Minimum direct gap, surface energy and electron affinity for a set of films with (10-10) faces

This table covers 13 films with (10-10) faces. For each, it gives the minimum direct gap, surface energy and electron affinity, calculated with PBE in Quantum ESPRESSO.

```
crystal             crystal structure    film  minimum direct gap (eV)  surface energy (J/m²)  electron affinity (eV)
LiI(10-10)                   wurtzite   7.9 Å                      4.5                    0.1                    2.13
HgS(10-10)                   wurtzite   7.4 Å                      0.7                    0.1                    4.93
V2Tl4O7(10-10)                  P-3m1  15.8 Å                      2.7                    0.2                    3.04
ZnSe(10-10)                  wurtzite   3.5 Å                      2.2                    0.2                    3.53
Zn3Se2S(10-10)                 P6_3mc   3.4 Å                      2.3                    0.2                    3.44
InSb(10-10)                  wurtzite   4.1 Å                      1.3                    0.3                    3.75
CdS(10-10)                     P6_3mc  10.9 Å                      1.2                    0.4                    4.60
InP(10-10)                   wurtzite   7.3 Å                      1.2                    0.5                    4.05
Na2LiF3(10-10)                  P-3m1   5.5 Å                      5.8                    0.5                    1.79
AlP(10-10)                   wurtzite   6.7 Å                      2.1                    0.8                    3.90
ZnO(10-10)                   wurtzite   8.5 Å                      1.1                    0.8                    4.78
ScAl3O6(10-10)                  P-3m1   8.2 Å                      3.1                    1.1                    3.12
Al2GaB3P3N3(10-10)               P31m  14.3 Å                      1.3                    1.2                    3.57
```

Electron affinity and minimum direct gap mostly run in opposite directions. A larger electron affinity usually comes with a smaller minimum direct gap. AlP(10-10) and Al2GaB3P3N3(10-10) go against this trend. The electron affinity of AlP(10-10) is larger (3.90 eV against 3.57 eV). Yet its minimum direct gap is larger: 2.1 eV against 1.3 eV. The largest minimum direct gap in the table belongs to Na2LiF3(10-10) (5.8 eV). The smallest minimum direct gap belongs to HgS(10-10) (0.7 eV).